# Lattice parameter a and minimum direct gap of crystals of space group P2 that contain oxygen

The table below lists the lattice parameter a and minimum direct gap of 7 crystals of space group P2 that contain oxygen, all calculated with r2SCAN in the unnamed code.

| crystal | a (Å) | minimum direct gap (eV) |
|---|---|---|
| GaCuW2O8 | 4.610 | 0.696 |
| SiGeSn2O8 | 4.506 | 2.915 |
| MgTiTa2O8 | 4.653 | 3.227 |
| TaNbGa2O8 | 4.603 | 3.875 |
| MgZrTa2O8 | 4.802 | 4.398 |
| MgHfTa2O8 | 4.778 | 4.515 |
| HfSiO4 | 5.850 | 5.274 |

In general, the lattice parameter a rises with the minimum direct gap, though not in every case. One departure concerns SiGeSn2O8 and GaCuW2O8. The minimum direct gap is 2.915 eV for SiGeSn2O8 and 0.696 eV for GaCuW2O8, while the lattice parameter a is 4.506 Å and 4.610 Å respectively, so the lattice parameter a of SiGeSn2O8 is smaller despite the larger minimum direct gap.